Calculations with SevenNet-0, carried out in SevenNet, yielded the change in volume per atom and distance to the site's neighbours of the 12 point defects in crystals that contain gallium shown in the table.

| crystal | crystal structure | defect | change in volume (%) | mean distance to neighbours (Å) |
|---|---|---|---|---|
| AlGaInSb3 | Cm | Sn-doped, cell of 24 atoms | 0.635 | 2.9180 |
| GaIn3Sb4 | P-43m | Hf-doped, cell of 32 atoms | 1.133 | 2.8169 |
| LiGaAu | half-Heusler | 25% Cu | -1.835 | 2.6317 |
| Ga4Sb3P | P-43m | 16.7% Se | -2.022 | 2.6095 |
| Al5GaSb2As4 | Cm | Ge-doped, cell of 24 atoms | 0.681 | 2.5661 |
| GaIn2P3 | P3m1 | 4.17% Si | 0.358 | 2.5024 |
| AlGa3P4 | P-43m | 16.7% Hg | 2.889 | 2.5008 |
| Mg2AlGa3O8 | Cm | 12.5% F | 5.067 | 2.1810 |
| Al3GaO6 | R3 | 16.7% Zr | 8.687 | 2.1737 |
| Al2GaN3 | P-3m1 | C-doped, cell of 48 atoms | -0.346 | 2.0939 |
| Ga3InO6 | R3 | Si-doped, cell of 40 atoms | -0.959 | 1.8670 |
| CsGaRe2O6 | P4/mmm | 8.33% N | 0.432 | 1.8509 |

The distance to the site's neighbours and the change in volume per atom vary largely independently of each other in the table.